Calculations with PBE+D3(BJ) in CP2K 2026.2 give the effective electron mass, effective hole mass, volume per atom and formation energy of 11 crystals that contain cadmium. The table collects the results.

```json
[
  {"crystal": "Cd2TeSe", "structure": "P-4m2", "electron mass (mₑ)": 0.05, "hole mass (mₑ)": 0.1, "volume per atom (Å³)": 32.0, "formation energy (eV/atom)": -0.5173},
  {"crystal": "CdSe", "structure": "wurtzite", "electron mass (mₑ)": 0.06, "hole mass (mₑ)": 0.2, "volume per atom (Å³)": 29.0, "formation energy (eV/atom)": -0.5463},
  {"crystal": "Cd5TeSe2S2", "structure": "I-4m2", "electron mass (mₑ)": 0.07, "hole mass (mₑ)": 0.2, "volume per atom (Å³)": 28.5, "formation energy (eV/atom)": -0.6064},
  {"crystal": "Cd6SeS5", "structure": "P-4m2", "electron mass (mₑ)": 0.11, "hole mass (mₑ)": 0.3, "volume per atom (Å³)": 25.9, "formation energy (eV/atom)": -0.7059},
  {"crystal": "Zn3CdTeSe2S", "structure": "Cmm2", "electron mass (mₑ)": 0.09, "hole mass (mₑ)": 0.2, "volume per atom (Å³)": 24.8, "formation energy (eV/atom)": -0.6071},
  {"crystal": "Zn4CdTe2S3", "structure": "R3m", "electron mass (mₑ)": 0.11, "hole mass (mₑ)": 0.2, "volume per atom (Å³)": 24.2, "formation energy (eV/atom)": -0.6581},
  {"crystal": "CdCu2SiSe4", "structure": "I-4", "electron mass (mₑ)": 0.06, "hole mass (mₑ)": 0.2, "volume per atom (Å³)": 22.5, "formation energy (eV/atom)": -0.3090},
  {"crystal": "MgZn2Cd2S5", "structure": "R3m", "electron mass (mₑ)": 0.16, "hole mass (mₑ)": 0.5, "volume per atom (Å³)": 22.4, "formation energy (eV/atom)": -0.9177},
  {"crystal": "K4ZnCd3O6", "structure": "P1", "electron mass (mₑ)": 0.21, "hole mass (mₑ)": 0.7, "volume per atom (Å³)": 17.7, "formation energy (eV/atom)": -1.2541},
  {"crystal": "CdSnO2", "structure": "P2_1/m", "electron mass (mₑ)": 0.45, "hole mass (mₑ)": 1.1, "volume per atom (Å³)": 17.6, "formation energy (eV/atom)": -1.0575},
  {"crystal": "MgZn3CdO5", "structure": "Cm", "electron mass (mₑ)": 0.15, "hole mass (mₑ)": 0.5, "volume per atom (Å³)": 13.0, "formation energy (eV/atom)": -1.5413}
]
```

At the top of the range lies Cd2TeSe, with a volume per atom of 32.0 Å³. At the bottom lies MgZn3CdO5, with 13.0 Å³. The effective hole mass and the volume per atom tend to move in opposite directions. Where the effective hole mass is larger, the volume per atom is mostly smaller. Not every pair follows this. Cd6SeS5 has an effective hole mass of 0.3 mₑ, and CdCu2SiSe4 one of 0.2 mₑ. The volume per atom of Cd6SeS5 is larger, however, at 25.9 Å³ compared with 22.5 Å³.